Unnamed-code calculations with PBEsol give the work function, mean nearest-neighbour distance, density of states near the Fermi level and surface energy listed here for 20 films that contain silicon.

| crystal | crystal structure | film | work function (eV) | mean nearest-neighbour distance (Å) | DOS within 0.2 eV of the Fermi level (states/eV per atom) | surface energy (J/m²) |
|---|---|---|---|---|---|---|
| Si3GeSnC3(11-20) | R3m | 5.0 Å | 4.58 | 1.9255 | 0.3 | 1.3 |
| TaSiC2(11-20) | R3m | 4.8 Å | 4.53 | 1.8860 | 0.3 | 2.1 |
| Ni2Pd3PtSi3(010) | Amm2 | 5.3 Å | 4.74 | 2.3085 | 0.4 | 2.2 |
| Pd2SiGe(010) | Pmc2_1 | 18.5 Å | 4.37 | 2.4404 | 0.4 | 1.8 |
| ThCoSi3(100) | I4mm | 8.3 Å | 3.93 | 2.3876 | 0.4 | 1.6 |
| NiSi(110) | P2_13 | 9.5 Å | 4.77 | 2.2933 | 0.4 | 1.3 |
| ZrHfSi2(010) | P2_1/m | 5.6 Å | 3.84 | 2.5268 | 0.4 | 2.1 |
| CoNiIrSi6(100) | Imm2 | 5.7 Å | 4.93 | 2.3042 | 0.4 | 1.7 |
| CoCuSi2(010) | Pmc2_1 | 11.3 Å | 4.07 | 2.2835 | 0.5 | 1.9 |
| TiSiGe(100) | C2/c | 10.6 Å | 4.29 | 2.5472 | 0.5 | 1.8 |
| W2MoSi5Ge(010) | Cm | 9.1 Å | 4.42 | 2.5306 | 0.5 | 2.4 |
| W2MoSi4Ge2(100) | Fmm2 | 9.2 Å | 4.46 | 2.5410 | 0.6 | 2.3 |
| TiSi(010) | Cmmm | 16.4 Å | 3.65 | 2.6233 | 0.6 | 1.4 |
| WSi2(110) | I4/mmm | 6.8 Å | 4.40 | 2.5311 | 0.7 | 2.5 |
| ThCu2Si2(100) | P4/nmm | 6.1 Å | 4.10 | 2.4997 | 0.7 | 1.7 |
| HfNi2Si2(100) | I4/mmm | 5.6 Å | 4.69 | 2.3224 | 0.7 | 2.5 |
| Th2SiGe(010) | Pmc2_1 | 17.6 Å | 3.47 | 2.8471 | 0.8 | 1.6 |
| TiNiSi(001) | Pnma | 10.4 Å | 4.01 | 2.3721 | 0.8 | 2.9 |
| MnCo2Si(110) | Heusler | 5.9 Å | 4.85 | 2.3497 | 0.8 | 2.5 |
| Ti2MoSi6(001) | C222 | 6.5 Å | 3.71 | 2.5484 | 0.9 | 2.2 |

A smaller work function is mostly found in crystals whose mean nearest-neighbour distance is larger. W2MoSi4Ge2(100) does not fit this trend. Its mean nearest-neighbour distance is larger than that of TiNiSi(001) (2.5410 Å against 2.3721 Å), yet its work function is larger (4.46 eV against 4.01 eV).